Using UPET at the PET-OMat-S level, the mean nearest-neighbour distance and surface energy were computed for 18 films with (110) faces, and the table below reports them.

| crystal | crystal structure | film | mean nearest-neighbour distance (Å) | surface energy (J/m²) |
|---|---|---|---|---|
| RbKIBr(110) | P4/mmm | 14.1 Å | 3.50 | 0.1 |
| Cs2CaZnBr6(110) | Fm-3m | 15.7 Å | 2.84 | 0.2 |
| LiAgF2(110) | I-42d | 9.2 Å | 1.93 | 0.3 |
| InSb(110) | zinc blende | 9.4 Å | 2.86 | 0.3 |
| CuInS2(110) | I-42d | 7.9 Å | 2.31 | 0.4 |
| ScTaGe4(110) | F222 | 4.5 Å | 2.60 | 1.0 |
| PdPtSi(110) | half-Heusler | 8.1 Å | 2.44 | 1.2 |
| AlCoCu(110) | half-Heusler | 3.9 Å | 2.37 | 1.2 |
| Zn2NiPt(110) | Pmmm | 4.3 Å | 2.54 | 1.2 |
| MnNi2Si(110) | Heusler | 4.0 Å | 2.39 | 1.4 |
| Ti2AuPt(110) | P4/mmm | 4.0 Å | 2.68 | 1.7 |
| NbAlCoRu(110) | P4mm | 4.3 Å | 2.50 | 1.9 |
| AlGaIrRu(110) | P4mm | 4.2 Å | 2.57 | 1.9 |
| MnCoNi2(110) | Pmmm | 6.2 Å | 2.46 | 2.0 |
| Al5Co2NiIr2(110) | P2/m | 7.9 Å | 2.45 | 2.4 |
| Fe3Co(110) | Fm-3m | 8.0 Å | 2.43 | 2.4 |
| Ni4W(110) | I4/m | 4.0 Å | 2.49 | 2.6 |
| NbW6(110) | C2/m | 4.4 Å | 2.53 | 3.2 |

The surface energy gives little indication of the mean nearest-neighbour distance here, since the two do not follow each other in any clear way.